## Calculated shear modulus and mean nearest-neighbour distance for crystals of four elements

We calculate the shear modulus and mean nearest-neighbour distance of 10 crystals of four elements with PBEsol in the unnamed code and collect the values in the table below.

| crystal | shear modulus (GPa) | mean nearest-neighbour distance (Å) |
|---|---|---|
| Si6GeSn5N16 (P1) | 74 | 1.797 |
| TiTaW2Si4 (Pmm2) | 90 | 2.559 |
| ZnAg2SnS4 (I-42m) | 19 | 2.391 |
| Si3GeSn2N8 (Cc) | 81 | 1.785 |
| Ba2ZrTiSe6 (Fm-3m) | 30 | 2.723 |
| Al5Co2NiIr2 (P2/m) | 104 | 2.488 |
| TiNbAl12W2 (Pmmm) | 99 | 2.681 |
| CuAuPd4Sn2 (Pmmm) | 36 | 2.767 |
| Si3Ge2SnN8 (Cc) | 93 | 1.771 |
| Cd2BiSbO6 (R3) | 39 | 2.091 |

The shear modulus peaks at 104 GPa for Al5Co2NiIr2 and bottoms out at 19 GPa for ZnAg2SnS4. Sorting by the shear modulus leaves the mean nearest-neighbour distance without any clear pattern. Crystals that contain silicon (4 of them) reach a mean shear modulus of 84 GPa, against 54 GPa for the rest.